Table of density and mean nearest-neighbour distance for crystals that contain cadmium

Calculations with PET-OMAD-S in UPET gave the density and mean nearest-neighbour distance of 14 crystals that contain cadmium. The table shows the results. The mean atomic mass is not a calculated result. It follows from the formula.

```
crystal        structure  density (g/cm³)  mean atomic mass (u)  mean nearest-neighbour distance (Å)
Zn3CdSeS3            R3m             4.72                  60.5                                2.370
Cd2Sn4Se3S3         P2/m             6.04                  86.1                                2.832
Mg2Zn2CdS5         I-4m2             3.48                  45.2                                2.386
V12CdHgGe2          Fm-3             8.06                  66.8                                2.373
Cd3Te2Se           I-4m2             5.79                 111.9                                2.732
Cd6TeSe2S3            Cm             5.35                  88.0                                2.566
MgCd2Se3          Cmc2_1             4.89                  81.0                                2.592
MgZn3Cd2Se3S3       P31m             4.66                  64.9                                2.432
MgCd2Te3            Imm2             5.15                 105.3                                2.794
Cd5HgSeS5           P3m1             5.46                  83.5                                2.536
Cd2AsP3               C2             4.84                  65.4                                2.349
Zn4CdTeS4            R3m             4.76                  63.0                                2.366
GaCd                Pnma             7.42                  91.1                                2.811
Mg2Zn2CdO5           R3m             4.88                  37.2                                1.984
```

The mean nearest-neighbour distance is largest for Cd2Sn4Se3S3, at 2.832 Å. It is smallest for Mg2Zn2CdO5, at 1.984 Å. There is a trend between the mean atomic mass and the mean nearest-neighbour distance. Crystals with a higher mean atomic mass mostly show a larger mean nearest-neighbour distance. Cd2AsP3 and Mg2Zn2CdS5 go against this trend. Cd2AsP3 has the higher mean atomic mass of the two, 65.4 u against 45.2 u. Yet its mean nearest-neighbour distance is smaller: 2.349 Å against 2.386 Å. Cd3Te2Se likewise goes against the tendency when set beside Cd2Sn4Se3S3. Its mean atomic mass of 111.9 u exceeds the 86.1 u of Cd2Sn4Se3S3. However, the mean nearest-neighbour distance of Cd3Te2Se is smaller: 2.732 Å, against 2.832 Å for Cd2Sn4Se3S3.